# A survey of substitution energy and maximum atomic spin moment in point defects in crystals that contain chlorine

Using VASP 6.6.1 with PBE+D3(BJ), the substitution energy and maximum atomic spin moment were calculated for 8 point defects in crystals that contain chlorine, and the results are gathered in the table.

<table>
<tr><th>crystal</th><th>crystal structure</th><th>defect</th><th>substitution energy (eV)</th><th>max. spin moment of an atom (μB)</th></tr>
<tr><td>MgCdCl4</td><td>C2/m</td><td>Sb-doped, cell of 36 atoms</td><td>2.58</td><td>0.36</td></tr>
<tr><td>HfCl4</td><td>P2/c</td><td>S-doped, cell of 30 atoms</td><td>2.57</td><td>0.47</td></tr>
<tr><td>HfTiCl8</td><td>P2</td><td>S-doped, cell of 30 atoms</td><td>2.42</td><td>0.48</td></tr>
<tr><td>ZrCl3</td><td>P6_3/mcm</td><td>Ti-doped, cell of 24 atoms</td><td>0.43</td><td>0.52</td></tr>
<tr><td>CdCl2</td><td>R-3m</td><td>In-doped, cell of 36 atoms</td><td>0.94</td><td>0.39</td></tr>
<tr><td>ZnCl2</td><td>P4_2/nmc</td><td>Sb-doped, cell of 24 atoms</td><td>2.74</td><td>0.35</td></tr>
<tr><td>Cd2BrCl3</td><td>P3m1</td><td>O-doped, cell of 24 atoms</td><td>1.88</td><td>0.69</td></tr>
<tr><td>MgCl2</td><td>CdI2 type</td><td>Ga-doped, cell of 27 atoms</td><td>3.66</td><td>0.39</td></tr>
</table>

Among these crystals, Ga-doped MgCl2 has the highest substitution energy at 3.66 eV, while Ti-doped ZrCl3 has the lowest at 0.43 eV. In this set the maximum atomic spin moment and the substitution energy pull in opposite directions: where the maximum atomic spin moment is larger, the substitution energy is mostly lower. S-doped HfTiCl8 does not fit this tendency: its maximum atomic spin moment is larger than that of In-doped CdCl2 (0.48 μB against 0.39 μB), yet its substitution energy is higher (2.42 eV against 0.94 eV).

Defect energies are given for neutral defects, with atoms exchanged with the pure elements.